I ran PBE calculations in FLEUR on 14 crystals with the fcc structure, and the table below collects their density of states near the Fermi level and Fermi velocity. Structures had been relaxed with LDA prior to these runs.

| crystal | DOS within 0.2 eV of the Fermi level (states/eV per atom) | mean Fermi velocity (×10⁵ m/s) |
|---|---|---|
| In | 0.43 | 15.300 |
| Ni | 1.53 | 3.041 |
| Au | 0.28 | 13.569 |
| Mn | 1.38 | 4.274 |
| Ru | 1.03 | 7.091 |
| Fe | 1.55 | 3.876 |
| Ag | 0.26 | 14.415 |
| Pt | 1.75 | 4.369 |
| Mo | 1.20 | 5.749 |
| W | 1.22 | 5.107 |
| Ti | 1.56 | 3.755 |
| Co | 1.09 | 3.908 |
| Cu | 0.29 | 11.009 |
| Al | 0.37 | 14.732 |

I find the highest Fermi velocity for In (15.300 ×10⁵ m/s) and the lowest for Ni (3.041 ×10⁵ m/s). Crystals with a higher density of states near the Fermi level mostly have a lower Fermi velocity, though not in every case. Compare In with Au: In has the higher density of states near the Fermi level (0.43 states/eV per atom versus 0.28 states/eV per atom), but a Fermi velocity (15.300 ×10⁵ m/s) that is higher than that of Au (13.569 ×10⁵ m/s).